## Ionisation energy and mean nearest-neighbour distance of films that contain chlorine, as calculated

Let's start with the table. It holds the ionisation energy and mean nearest-neighbour distance of 19 films that contain chlorine, all computed with LDA in SIESTA.

\begin{tabular}{lrrrr}
\hline
crystal & crystal structure & film & ionisation energy (eV) & mean nearest-neighbour distance (Å) \\
\hline
K2SCl2O5(010) & – & 11 Å, S at the surface & 6.32 & 1.7885 \\
Cs5Br2Cl3(110) & – & 14 Å, Br at the surface & 5.20 & 3.4318 \\
CaCl2(001) & – & 10 Å, Ca at the surface & 6.69 & 2.6321 \\
Na2AgCl3(001) & – & 8 Å, Na at the surface & 4.51 & 2.6775 \\
Cs5I2Cl3(110) & – & 14 Å, I at the surface & 5.00 & 3.4427 \\
KClO3(010) & – & 11 Å, O at the surface & 6.85 & 1.7406 \\
Sr2Ca3Cl10(001) & – & 10 Å, Sr at the surface & 6.11 & 2.6929 \\
NaCl(001) & rock salt & 14.0 Å & 6.60 & 2.7259 \\
Ca3Mg2Cl10(001) & – & 10 Å, Mg at the surface & 7.40 & 2.4910 \\
K2BrCl(10-10) & R-3m & 7.6 Å & 4.94 & 2.9418 \\
Zr3Si3N6Cl2F4(010) & – & 7 Å, Cl at the surface & 5.97 & 1.7997 \\
AgCl(001) & – & 8 Å, Ag at the surface & 5.53 & 2.6588 \\
Cs5Cl3F2(110) & – & 14 Å, F at the surface & 4.06 & 3.1172 \\
Ba2Ca3Cl10(001) & – & 10 Å, Ba at the surface & 5.27 & 2.7088 \\
Ba2PCl(11-20) & R-3m & 9.1 Å & 2.70 & 3.0220 \\
CsCl(110) & – & 14 Å, Cl at the surface & 5.33 & 3.3771 \\
Na3Li2Cl5(001) & – & 14 Å, Li at the surface & 7.13 & 2.5674 \\
Na3Ag2Cl5(001) & – & 14 Å, Ag at the surface & 5.99 & 2.6645 \\
K2Na3Cl5(001) & – & 14 Å, K at the surface & 5.42 & 2.7542 \\
\hline
\end{tabular}

The ionisation energy is highest for Ca3Mg2Cl10(001) (7.40 eV) and lowest for Ba2PCl(11-20) (2.70 eV). As a rough pattern, crystals with a larger mean nearest-neighbour distance tend to have a lower ionisation energy, though not every pair follows it. NaCl(001) and AgCl(001) go against the trend. NaCl(001) has the larger mean nearest-neighbour distance of the two (2.7259 Å versus 2.6588 Å), but its ionisation energy of 6.60 eV is higher than the 5.53 eV we get for AgCl(001). CsCl(110) and Na2AgCl3(001) break the pattern too. CsCl(110) has the larger mean nearest-neighbour distance of the two (3.3771 Å against 2.6775 Å), but its ionisation energy of 5.33 eV is higher than the 4.51 eV of Na2AgCl3(001). Na2AgCl3(001) (2.6775 Å) and NaCl(001) (2.7259 Å) are close in mean nearest-neighbour distance. In ionisation energy they are clearly apart, at 4.51 eV and 6.60 eV.